Table of density and minimum direct gap for crystals that contain nitrogen

Values of density and minimum direct gap for 9 crystals that contain nitrogen. They were calculated in VASP with r2SCAN. Unlike the other columns, the mean atomic mass is derived from the formula.

| crystal | structure | density (g/cm³) | mean atomic mass (u) | minimum direct gap (eV) |
|---|---|---|---|---|
| Al3GaB2N6 | P3m1 | 3.890 | 21 | 4.056 |
| MgCd2C3N6 | C2/m | 4.110 | 31 | 3.011 |
| B3As2N | Imm2 | 5.010 | 33 | 0.922 |
| Y3Al4N7 | C2/m | 4.913 | 34 | 2.220 |
| Sc4AlIn2N7 | I4mm | 5.532 | 38 | 0.618 |
| InAlN2 | Pmc2_1 | 5.519 | 42 | 1.797 |
| Hf3Si3N8 | P-6 | 6.479 | 52 | 2.825 |
| Ag3SeNO3 | R3c | 6.465 | 58 | 1.000 |
| Y2TaN3O | Immm | 7.274 | 60 | 0.581 |

There is a tendency here. Crystals with a larger minimum direct gap usually have a lower density. Compare Hf3Si3N8 with B3As2N. Hf3Si3N8 has the larger minimum direct gap (2.825 eV against 0.922 eV), but its density is higher (6.479 g/cm³ against 5.010 g/cm³). Al3GaB2N6 has the largest minimum direct gap in the table, 4.056 eV. Y2TaN3O has the smallest minimum direct gap, 0.581 eV.